Results for crystals of four elements: mean nearest-neighbour distance and minimum direct gap

The table below lists 14 crystals of four elements with their mean nearest-neighbour distance and minimum direct gap. All values were calculated with LDA in VASP 6.6.1.

| crystal | mean nearest-neighbour distance (Å) | minimum direct gap (eV) |
|---|---|---|
| BaSrHf2O6 (Amm2) | 2.20 | 3.782 |
| ScGaIn2N4 (R-3m) | 2.21 | 1.506 |
| ZrHf2TiS8 (P-42m) | 2.43 | 0.539 |
| LiLaNb2O7 (I-4m2) | 1.99 | 1.752 |
| BaCaZr2O6 (Amm2) | 2.13 | 3.602 |
| VCdBiO6 (P-1) | 1.89 | 0.681 |
| AlB3PN3 (Pmm2) | 1.54 | 1.384 |
| YCuS2O8 (Amm2) | 1.56 | 2.605 |
| AlGaSbP (Pm) | 2.41 | 0.419 |
| Ba2YGaTe5 (Cmc2_1) | 2.91 | 0.249 |
| TaInSn2O6 (P4/mmm) | 2.13 | 1.675 |
| LaScAl2O6 (R32) | 1.94 | 3.802 |
| InB3PN3 (Pmm2) | 1.57 | 0.163 |
| Ba4HfSnO8 (C2/m) | 2.22 | 3.555 |

- In this table, the mean nearest-neighbour distance and the minimum direct gap show no clear relation.
- The minimum direct gap is largest for LaScAl2O6 (3.802 eV) and smallest for InB3PN3 (0.163 eV).
- ScGaIn2N4 and Ba4HfSnO8 have nearly the same mean nearest-neighbour distance (2.21 Å and 2.22 Å), but clearly different values of the minimum direct gap: 1.506 eV and 3.555 eV.